Crystals of space group I-4 compared by elastic constant C33 and formation energy

Here are 8 crystals of space group I-4 with their elastic constant C33 and formation energy. The values come from MACE-MPA-0+D3(BJ) calculations run in MACE.

| crystal | C33 (GPa) | formation energy (eV/atom) |
|---|---|---|
| In4As2PN | 98.44 | -0.10 |
| CaCu2GeTe4 | 46.18 | -0.27 |
| SiGe5N8 | 276.76 | -0.31 |
| GaInCdSe4 | 52.49 | -0.61 |
| ZrHfTiSiSe8 | 121.25 | -0.88 |
| HfTiGe2O8 | 280.69 | -2.64 |
| ZrHfGe2O8 | 318.56 | -2.82 |
| Zr2HfSiO8 | 320.10 | -3.47 |

As a rule, a higher elastic constant C33 goes along with a lower formation energy in this table, though it doesn't hold for every pair. In4As2PN and CaCu2GeTe4 go against it. The elastic constant C33 of In4As2PN is higher than that of CaCu2GeTe4 (98.44 GPa and 46.18 GPa), but the formation energy of In4As2PN is higher: -0.10 eV/atom compared with -0.27 eV/atom. The formation energy ranges from -3.47 eV/atom for Zr2HfSiO8 up to -0.10 eV/atom for In4As2PN.